Surface energy and work function computed for films that contain sulfur

The table below lists the surface energy and work function of 8 films that contain sulfur, all calculated with LDA in the unnamed code.

| crystal | crystal structure | film | surface energy (J/m²) | work function (eV) |
|---|---|---|---|---|
| ThS(110) | rock salt | 6.0 Å | 1.53 | 3.310 |
| TaPbS2(11-20) | P6_3/mmc | 8.2 Å | 1.37 | 4.218 |
| TiS(10-10) | NiAs type | 11.0 Å | 1.47 | 4.255 |
| MnZnS2(110) | P4/mmm | 9.8 Å | 0.55 | 4.335 |
| PbS(110) | rock salt | 10.4 Å | 0.63 | 4.496 |
| Cu2SnS3(010) | Cc | 5.6 Å | 0.61 | 5.165 |
| Y4Te4SeS(100) | Imm2 | 4.4 Å | 0.67 | 5.180 |
| MnNiS2(10-10) | R-3m | 3.8 Å | 0.21 | 5.317 |

Of the crystals in the table, MnNiS2(10-10) has the largest work function (5.317 eV) and ThS(110) the smallest work function (3.310 eV). As a rough guide, the crystals whose surface energy is higher are mostly the ones whose work function is smaller. Compare Y4Te4SeS(100) with MnZnS2(110): the surface energy is 0.67 J/m² for Y4Te4SeS(100) and 0.55 J/m² for MnZnS2(110), so Y4Te4SeS(100) has the higher surface energy. Even so, its work function of 5.180 eV is larger than the 4.335 eV of MnZnS2(110).